### Gap between filled and empty levels, distance to the site's neighbours and change in volume per atom for antimony-doped crystals: calculated values

Below, the gap between filled and empty levels, distance to the site's neighbours and change in volume per atom are listed for 8 antimony-doped crystals. These values were obtained from calculations with r2SCAN in the unnamed code.

```json
[
  {"crystal": "Pb7Te2S5", "crystal structure": "C2/m", "defect": "Sb-doped, cell of 28 atoms", "gap between filled and empty levels (eV)": 0.0, "mean distance to neighbours (Å)": 2.967, "change in volume (%)": 1.0},
  {"crystal": "Sn3Pb3Se5S", "crystal structure": "P3m1", "defect": "Sb-doped, cell of 48 atoms", "gap between filled and empty levels (eV)": 0.0, "mean distance to neighbours (Å)": 2.909, "change in volume (%)": 0.2},
  {"crystal": "Cd5Hg2Te6Se", "crystal structure": "Imm2", "defect": "Sb-doped, cell of 28 atoms", "gap between filled and empty levels (eV)": 0.0, "mean distance to neighbours (Å)": 2.760, "change in volume (%)": -0.3},
  {"crystal": "FePI", "crystal structure": "Pmn2_1", "defect": "Sb-doped, cell of 24 atoms", "gap between filled and empty levels (eV)": 0.6, "mean distance to neighbours (Å)": 2.511, "change in volume (%)": 3.6},
  {"crystal": "OsAs2", "crystal structure": "Pnnm", "defect": "Sb-doped, cell of 24 atoms", "gap between filled and empty levels (eV)": 0.7, "mean distance to neighbours (Å)": 2.586, "change in volume (%)": 1.7},
  {"crystal": "BP", "crystal structure": "wurtzite", "defect": "Sb-doped, cell of 72 atoms", "gap between filled and empty levels (eV)": 1.2, "mean distance to neighbours (Å)": 2.160, "change in volume (%)": 1.3},
  {"crystal": "AlGa3P4", "crystal structure": "P-4m2", "defect": "Sb-doped, cell of 32 atoms", "gap between filled and empty levels (eV)": 1.6, "mean distance to neighbours (Å)": 2.554, "change in volume (%)": 2.3},
  {"crystal": "Zn2PN3", "crystal structure": "Cmc2_1", "defect": "Sb-doped, cell of 36 atoms", "gap between filled and empty levels (eV)": 1.7, "mean distance to neighbours (Å)": 2.311, "change in volume (%)": 6.8}
]
```

The gap between filled and empty levels and the change in volume per atom broadly rise together: the crystals with a larger gap between filled and empty levels mostly have a larger change in volume per atom. This does not hold for Sb-doped BP and Sb-doped FePI. The gap between filled and empty levels of Sb-doped BP is larger (1.2 eV against 0.6 eV), but its change in volume per atom is smaller, at 1.3 % against 3.6 %. The 4 crystals that contain phosphorus have a mean gap between filled and empty levels of 1.3 eV, and the others one of 0.2 eV.